Computed minimum direct gap and effective electron mass across crystals that contain sulfur

This section collects minimum direct gap and effective electron mass for 8 crystals that contain sulfur. The values are results of mBJ calculations carried out with VASP 6.6.1. The crystal structures used here had been relaxed beforehand with r2SCAN. Only the mean atomic mass is not a calculated quantity here. It is fixed by the formula.

| crystal | structure | minimum direct gap (eV) | mean atomic mass (u) | electron mass (mₑ) |
|---|---|---|---|---|
| Cd2Pb2TeSeS2 | Amm2 | 1.68 | 113.7 | 0.54 |
| In4Te5S | Cm | 1.24 | 112.9 | 0.19 |
| Cd3Hg3SeS5 | P3m1 | 1.15 | 98.2 | 0.17 |
| CaAlInTe2S2 | C2 | 3.02 | 71.6 | 0.93 |
| Ag3AsS3 | C2/c | 2.32 | 70.7 | 1.30 |
| BePbS2 | P3m1 | 1.61 | 70.1 | 0.65 |
| MgAg2HgAs2S6 | P1 | 2.22 | 65.2 | 0.68 |
| Ag2SO4 | Fddd | 3.56 | 44.5 | 0.57 |

The largest effective electron mass in the table belongs to Ag3AsS3, at 1.30 mₑ, and the smallest to Cd3Hg3SeS5, at 0.17 mₑ. There is a general tendency for the effective electron mass to be larger in crystals whose minimum direct gap is larger. An exception is found in Ag2SO4 and Ag3AsS3. The minimum direct gap is 3.56 eV for Ag2SO4 and 2.32 eV for Ag3AsS3, so Ag2SO4 has the larger minimum direct gap, while its effective electron mass, 0.57 mₑ, is smaller than that of Ag3AsS3, 1.30 mₑ.